For 6 crystals of space group I4_1/a, lattice parameter a, band gap and density were computed with r2SCAN+D3(BJ)-ATM, using the unnamed plane-wave code, and are collected below.

```
crystal  a (Å)  band gap (eV)  density (g/cm³)
Li4AsH   5.319          1.330             1.95
GeSnS4   5.120          1.412             3.64
BiVO4    5.111          2.394             7.11
ScVO4    4.842          2.769             4.28
LaNbO4   5.396          4.671             5.83
ThGeO4   5.144          4.913             8.03
```

As a rule, though with exceptions, the density is higher in crystals whose band gap is larger. Compared with BiVO4, ScVO4 has a larger band gap, 2.769 eV against 2.394 eV, and nevertheless a lower density, 4.28 g/cm³ against 7.11 g/cm³. The highest density in the table belongs to ThGeO4 (8.03 g/cm³), the lowest density to Li4AsH (1.95 g/cm³).